## Calculated work function, mean nearest-neighbour distance and surface energy of films with (111) faces

Below, 9 films with (111) faces are listed together with their work function, mean nearest-neighbour distance and surface energy, which were obtained from PBE calculations in Quantum ESPRESSO 7.5.

```
crystal     crystal structure    film  work function (eV)  mean nearest-neighbour distance (Å)  surface energy (J/m²)
In2Au(111)       antifluorite  11.6 Å                 4.0                               2.8909                  0.504
Ta(111)                   bcc   9.6 Å                 3.9                               2.7271                  2.743
In2Pt(111)       antifluorite  11.2 Å                 3.9                               2.7769                  0.715
FeNi3(111)         Cu3Au type   8.2 Å                 5.0                               2.4531                  2.025
Ti3Sn(111)         Cu3Au type   7.2 Å                 4.2                               2.8561                  1.453
Fe3Pd(111)         Cu3Au type   8.6 Å                 4.7                               2.5891                  1.832
Al(111)                   fcc   9.3 Å                 4.0                               2.8479                  0.858
W(111)                    bcc   6.4 Å                 4.1                               2.6433                  3.692
In(111)                   bcc   6.6 Å                 3.8                               3.2094                  0.338
```

- The surface energy ranges from 0.338 J/m² for In(111) to 3.692 J/m² for W(111).
- Crystals with a larger mean nearest-neighbour distance tend to have a lower surface energy.
- Against the trend, a larger mean nearest-neighbour distance is found for Ta(111) than for Fe3Pd(111) (2.7271 Å and 2.5891 Å), whereas the surface energy of Ta(111) is higher: 2.743 J/m², compared with 1.832 J/m².
- A deviation of the same kind is observed for Ti3Sn(111) relative to In2Pt(111). The mean nearest-neighbour distance of Ti3Sn(111) is larger, at 2.8561 Å against 2.7769 Å, but a higher surface energy is obtained for it (1.453 J/m² against 0.715 J/m²).
- A mean surface energy of 0.519 J/m² is found for the 3 crystals that contain indium, compared with 2.100 J/m² for the rest.